## Computed values of maximum shift of a host atom, gap between filled and empty levels, defect formation energy and outward shift of the neighbours in point defects in crystals that contain tin

Each row of the table is one of 13 point defects in crystals that contain tin. The columns hold maximum shift of a host atom, gap between filled and empty levels, defect formation energy and outward shift of the neighbours. These were obtained from calculations with PBE+D3(BJ) in VASP 6.6.1.

```
crystal,crystal structure,defect,max. shift of a host atom (Å),gap between filled and empty levels (eV),defect formation energy (eV),mean outward shift of neighbours (Å)
ZrSnSe4,P-3m1,"Sn-on-Zr antisite, cell of 24 atoms",0.05,0.00,3.40,0.05
HfSnSe4,P-3m1,"Hf vacancy, cell of 23 atoms",0.09,0.00,6.90,-0.06
HfSn2Se6,C2/m,"Hf-on-Sn antisite, cell of 27 atoms",0.10,0.00,-2.75,-0.04
SnC,P6_3mc,"C vacancy (site 1 of 2), cell of 31 atoms",0.12,0.00,1.87,-0.07
GeSnO4,Cmmm,"Sn-on-Ge antisite, cell of 24 atoms",0.12,1.08,-0.21,0.10
PtSnSe2S2,P3m1,"Sn-on-Pt antisite, cell of 24 atoms",0.18,0.19,-0.40,0.17
SiSnS4,P-4m2,"S vacancy (next to 2 Sn), cell of 23 atoms",0.25,0.00,0.93,-0.24
GeSnSe3S,Pm,"Se vacancy (site 2 of 6), cell of 23 atoms",0.59,0.00,1.30,0.01
SnSeS,P3m1,"Se vacancy (site 2 of 2), cell of 23 atoms",0.65,0.02,1.29,0.00
Sn4SeS7,Pm,"S vacancy (site 4 of 7), cell of 23 atoms",0.69,0.43,1.75,0.01
PtSn2S6,P-3m1,"Pt vacancy, cell of 35 atoms",0.82,0.31,3.77,-0.15
ZnSnTeSe,R3m,"Te-on-Sn antisite, cell of 28 atoms",0.94,0.20,1.21,0.03
PtSn3S8,C2/m,"S vacancy (site 3 of 4), cell of 23 atoms",1.20,1.17,1.68,-0.09
```

The maximum shift of a host atom and the gap between filled and empty levels mostly rise together. Where the maximum shift of a host atom is larger, the gap between filled and empty levels is usually larger too. Compare the Se vacancy in SnSeS with the Sn-on-Ge antisite in GeSnO4. The maximum shift of a host atom is 0.65 Å for the Se vacancy in SnSeS and 0.12 Å for the Sn-on-Ge antisite in GeSnO4, so it is larger for the Se vacancy in SnSeS. The gap between filled and empty levels is 0.02 eV for the Se vacancy in SnSeS and 1.08 eV for the Sn-on-Ge antisite in GeSnO4, which is smaller for the Se vacancy in SnSeS.

Defect energies are given for atoms exchanged with the pure elements. The defects carry no charge.